# Minimum direct gap, mean nearest-neighbour distance and density of crystals that contain tin

Listed: minimum direct gap, mean nearest-neighbour distance and density of 20 crystals that contain tin, computed with AM05 in VASP. The mean atomic mass column is fixed by composition and is not a result of the calculations.

| crystal | minimum direct gap (eV) | mean nearest-neighbour distance (Å) | mean atomic mass (u) | density (g/cm³) |
|---|---|---|---|---|
| CsSnI3 (cubic perovskite) | 0.323 | 3.37 | 126 | 4.4 |
| MoSn2 (P6_222) | 0.346 | 2.88 | 111 | 9.7 |
| Ge3SnTe4 (Cm) | 0.349 | 2.87 | 106 | 6.4 |
| Sn3N4 (P31c) | 0.356 | 2.04 | 59 | 5.7 |
| HfSn3Se2S6 (Cm) | 0.463 | 2.57 | 74 | 5.1 |
| HfSnC2 (P-4m2) | 0.887 | 2.17 | 80 | 8.4 |
| SnC (P6_3mc) | 0.910 | 2.18 | 65 | 6.8 |
| NaSnP (P6_3mc) | 1.209 | 2.72 | 58 | 3.8 |
| SnO2 (Pbcn) | 1.274 | 2.05 | 50 | 7.0 |
| SiGe2SnO8 (Cmmm) | 1.685 | 1.86 | 35 | 5.9 |
| TiSnPb2O6 (P4/mmm) | 1.786 | 2.13 | 68 | 8.8 |
| GeSnO4 (I-4m2) | 1.809 | 1.94 | 43 | 5.7 |
| BaZrTiSnO6 (P4mm) | 1.992 | 2.07 | 49 | 5.9 |
| Si2GeSnO8 (Pmmm) | 2.268 | 1.83 | 31 | 5.5 |
| Si2GeSnO8 (Imm2) | 2.542 | 1.81 | 31 | 5.5 |
| SnPbO3 (cubic perovskite) | 2.551 | 2.20 | 75 | 9.2 |
| SnSe2O6 (Pa-3) | 2.829 | 1.76 | 41 | 4.3 |
| Ba2SnO4 (I4/mmm) | 3.130 | 2.23 | 65 | 6.6 |
| SnTe2O6 (Pa-3) | 3.419 | 1.91 | 52 | 5.0 |
| Sr2HfSnO6 (I4/m) | 4.169 | 2.17 | 57 | 7.0 |

The mean nearest-neighbour distance ranges from 1.76 Å for SnSe2O6 to 3.37 Å for CsSnI3. A larger mean nearest-neighbour distance mostly goes with a higher mean atomic mass here. Against this trend, the mean atomic mass of NaSnP (58 u) is lower than that of HfSnC2 (80 u), even though the mean nearest-neighbour distance of NaSnP (2.72 Å) is larger than that of HfSnC2 (2.17 Å).